Calculations with PBEsol in VASP give the Poisson's ratio, refractive index at 193 nm and longitudinal speed of sound listed below for 12 crystals that contain lead.

```
crystal,Poisson's ratio,refractive index at 193 nm,longitudinal speed of sound (km/s)
PbTiO3 (cubic perovskite),0.2784,2.52,6.2
ZrTiPb2O6 (P4/mmm),0.2857,2.27,6.0
PbZrO3 (cubic perovskite),0.2916,2.20,5.9
TaAlPb2O6 (P4/mmm),0.2582,1.91,5.9
MoPbO3 (cubic perovskite),0.3766,2.69,5.5
SnPbO3 (cubic perovskite),0.2747,1.98,5.5
HfPbO3 (cubic perovskite),0.2814,2.18,5.4
Ti2SnPbO6 (I4mm),0.2673,2.47,4.4
MgPbP2 (I-42d),0.3185,1.36,4.2
CdPbP2 (P-4m2),0.3205,1.11,3.8
PbSe (rock salt),0.2631,1.07,3.4
SiPb6O8 (F-43m),0.2520,1.54,2.9
```

Crystals with a higher longitudinal speed of sound tend to have a higher refractive index at 193 nm as well. An exception is found in TaAlPb2O6 and Ti2SnPbO6: although the longitudinal speed of sound of TaAlPb2O6 is higher (5.9 km/s against 4.4 km/s), its refractive index at 193 nm is lower than that of Ti2SnPbO6 (1.91 against 2.47).

It should be borne in mind that such calculations do not establish whether every one of these crystals can be made. Some are known only on paper.